## Computed mean nearest-neighbour distance and surface energy across films that contain iron

For 14 films that contain iron, the mean nearest-neighbour distance and surface energy were calculated with PET-OMat-S using UPET, and the results are given below.

| crystal | crystal structure | film | mean nearest-neighbour distance (Å) | surface energy (J/m²) |
|---|---|---|---|---|
| FeB4(001) | Pnnm | 9.0 Å | 1.75 | 2.502 |
| FeNiB2(010) | Amm2 | 8.6 Å | 1.93 | 2.839 |
| NaFeF3(110) | Cmcm | 9.0 Å | 2.07 | 0.590 |
| FeCoP(001) | Pnma | 9.7 Å | 2.20 | 1.965 |
| CeFeNiSi(001) | Cmcm | 4.0 Å | 2.24 | 1.493 |
| FeNi(100) | Pmmn | 3.8 Å | 2.37 | 2.339 |
| MnFe2Ni(110) | Pmmm | 4.1 Å | 2.41 | 2.301 |
| Mn2Fe3(100) | C2/m | 17.2 Å | 2.41 | 2.668 |
| Fe2CoPd(110) | P4/mmm | 3.8 Å | 2.44 | 1.966 |
| Fe2Co2Ni(001) | C2/m | 5.5 Å | 2.44 | 2.635 |
| Fe2CoNi3(100) | C2 | 8.1 Å | 2.45 | 2.061 |
| FeCoNi(010) | Imm2 | 5.3 Å | 2.47 | 2.485 |
| Fe2NiPt(110) | Pmmm | 4.2 Å | 2.47 | 1.846 |
| Al2Fe(110) | I4/mmm | 8.4 Å | 2.49 | 1.706 |

The surface energy ranges from 0.590 J/m² for NaFeF3(110) to 2.839 J/m² for FeNiB2(010). No clear tendency links the surface energy of these crystals to their mean nearest-neighbour distance. FeB4(001) and FeCoNi(010) have nearly the same surface energy, 2.502 J/m² and 2.485 J/m², but clearly different mean nearest-neighbour distance: 1.75 Å against 2.47 Å.